**Crystals that contain bromine and their calculated band gap, effective electron mass and formation energy**

Calculated band gap, effective electron mass and formation energy for 16 crystals that contain bromine are given in the table. The calculations used PBE as implemented in SIESTA. Note that the mean atomic mass column comes from the chemical formula, not from the calculations.

```
crystal,structure,band gap (eV),electron mass (mₑ),formation energy (eV/atom),mean atomic mass (u)
K2BrClO6,Cm,3.557,0.982,-0.7641,29
Ca4BrClF6,Pm,5.024,0.558,-3.6345,32
Na5Br4F,I4/mmm,3.498,0.379,-1.8273,45
Cs2AlInBrCl5,I4mm,2.594,0.403,-1.8663,66
K2GeBr6,Fm-3m,0.308,0.266,-1.4082,70
Cs3K3Br2O2,Fmmm,0.484,0.336,-1.5085,71
Cs2Sr2Br3Cl3,P-4m2,4.547,0.377,-2.4085,79
LiAg3Br4,C2/m,1.460,0.233,-0.7620,81
Cs2Sn2Br3Cl3,P-4m2,0.807,0.164,-1.5624,85
Ag4Br3Cl,Pm-3m,0.890,0.217,-0.4675,88
Cs2Ba2Br3Cl3,P-4m2,4.143,0.391,-2.3975,89
Ca2BiBr,P-6m2,0.317,0.104,-1.3106,92
Mn2BiBr,P-6m2,0.388,0.358,0.0915,100
Cs2Pb2Br3Cl3,P-4m2,1.974,0.251,-1.6286,103
Cs4BaBr6,R-3c,4.377,0.365,-2.2027,104
Cs2SnI4Br2,Imm2,0.441,0.296,-1.3006,117
```

On the whole, the band gap runs against the formation energy: where the formation energy is higher, the band gap is usually smaller. One departure from the trend: K2BrClO6 has a higher formation energy than Cs2Sn2Br3Cl3 (-0.7641 eV/atom versus -1.5624 eV/atom), while its band gap is larger (3.557 eV versus 0.807 eV). K2BrClO6 and LiAg3Br4 have nearly the same formation energy (-0.7641 eV/atom and -0.7620 eV/atom), but clearly different band gaps (3.557 eV and 1.460 eV). Averaged over the 8 crystals that contain chlorine, the band gap is 2.942 eV. For the rest of the table the mean is 1.409 eV.